**On the minimum direct gap and electron affinity of films with (100) faces**

Calculations with r2SCAN in the unnamed code gave the minimum direct gap and electron affinity of 12 films with (100) faces, which are collected in the table below.

| crystal | crystal structure | film | minimum direct gap (eV) | electron affinity (eV) |
|---|---|---|---|---|
| Sr3SiO(100) | Pnma | 3.5 Å | 0.27 | 2.2 |
| Y4ScAs5(100) | I4/m | 9.0 Å | 0.59 | 3.9 |
| ZrO2(100) | P4_2/nmc | 10.9 Å | 4.05 | 2.1 |
| HfGeO4(100) | Cmmm | 9.9 Å | 1.23 | 6.7 |
| SiC(100) | C2/m | 14.9 Å | 1.04 | 3.5 |
| Ca2PtO4(100) | Pbam | 8.6 Å | 0.76 | 3.7 |
| Al4GaSb5(100) | Imm2 | 6.5 Å | 0.50 | 4.8 |
| SrAlGaSe4(100) | P4/nbm | 11.5 Å | 2.64 | 3.7 |
| Sc2GaN3(100) | Cmc2_1 | 5.4 Å | 1.36 | 1.9 |
| WO3(100) | P4/ncc | 5.2 Å | 3.30 | 5.5 |
| TeO2(100) | P2_12_12_1 | 10.7 Å | 3.26 | 3.7 |
| GaInAg2Se4(100) | I-4 | 15.0 Å | 0.81 | 5.2 |

Across these crystals, the electron affinity varied without any evident pattern with respect to the minimum direct gap. The largest electron affinity in the table was that of HfGeO4(100) (6.7 eV), and the smallest was that of Sc2GaN3(100) (1.9 eV).